**Gap between filled and empty levels, maximum shift of a host atom and defect formation energy of point defects in crystals that contain oxygen**

For 10 point defects in crystals that contain oxygen, the table gives the gap between filled and empty levels, maximum shift of a host atom and defect formation energy as calculated with r2SCAN in the unnamed plane-wave code.

\begin{tabular}{lrrrrr}
\hline
crystal & crystal structure & defect & gap between filled and empty levels (eV) & max. shift of a host atom (Å) & defect formation energy (eV) \\
\hline
AlGaO3 & R3c & Al-on-Ga antisite, cell of 40 atoms & 4.934 & 0.066 & -3.033 \\
MgZnO2 & Cmmm & O vacancy (site 1 of 2), cell of 31 atoms & 2.386 & 0.211 & 5.228 \\
Mg2Zn5O7 & R3m & O vacancy (site 6 of 7), cell of 41 atoms & 1.174 & 0.177 & 4.707 \\
AgAuO & Cmme & O vacancy, cell of 23 atoms & 1.143 & 0.484 & 0.767 \\
ZrHf3O8 & P-4m2 & Zr interstitial, cell of 49 atoms & 1.089 & 0.207 & 3.759 \\
K2O & antifluorite & O vacancy, cell of 47 atoms & 0.993 & 0.213 & 1.391 \\
Mg2VO3 & Immm & V vacancy, cell of 47 atoms & 0.000 & 0.168 & 0.923 \\
ScTaO4 & P2/c & Sc vacancy, cell of 23 atoms & 0.000 & 0.260 & 15.499 \\
Cu2O & Pn-3m & Cu vacancy, cell of 23 atoms & 0.000 & 0.105 & -0.072 \\
Ga2O3 & R-3c & Li interstitial, cell of 41 atoms & 0.000 & 0.273 & 1.222 \\
\hline
\end{tabular}

Sorting by maximum shift of a host atom does not bring the gap between filled and empty levels into any recognisable order for this set.

All defects here are neutral. Their energies refer to atoms exchanged with the pure elements.